# Maximum gap near the Fermi level and maximum atomic spin moment of nitrogen vacancies

Calculation setup: HSEsol, code VASP 6.6.1. The table gives maximum gap near the Fermi level and maximum atomic spin moment for 9 nitrogen vacancies. The structures had been relaxed with PBEsol beforehand.

| crystal | crystal structure | defect | max. gap near the Fermi level (eV) | max. spin moment of an atom (μB) |
|---|---|---|---|---|
| ScGaInN3 | P3m1 | N vacancy (next to 3 In and 3 Sc), cell of 23 atoms | 1.610 | 0.09 |
| SiGe5N8 | Pm | N vacancy (site 2 of 8), cell of 27 atoms | 1.307 | 0.22 |
| Si3Ge3N8 | P-6 | N vacancy (next to 3 Si), cell of 27 atoms | 2.949 | 0.10 |
| ScAl2N3 | P3m1 | N vacancy (next to 1 Al and 3 Sc), cell of 23 atoms | 1.005 | 0.14 |
| Al2B3N5 | Cm | N vacancy (site 5 of 5), cell of 29 atoms | 1.544 | 0.14 |
| MgSiN2 | I-42d | N vacancy, cell of 31 atoms | 1.860 | 0.13 |
| Si3N4 | I-43d | N vacancy, cell of 27 atoms | 2.414 | 0.10 |
| GaIn3N4 | P3m1 | N vacancy (site 1 of 4), cell of 31 atoms | 1.404 | 0.10 |
| AlBN2 | P3m1 | N vacancy (next to 1 B), cell of 35 atoms | 2.834 | 0.27 |

Sorted by maximum gap near the Fermi level, the maximum atomic spin moment values are scattered without a clear pattern. Splitting the table, the 3 crystals that contain aluminium average 0.18 μB in maximum atomic spin moment, against 0.12 μB for all others.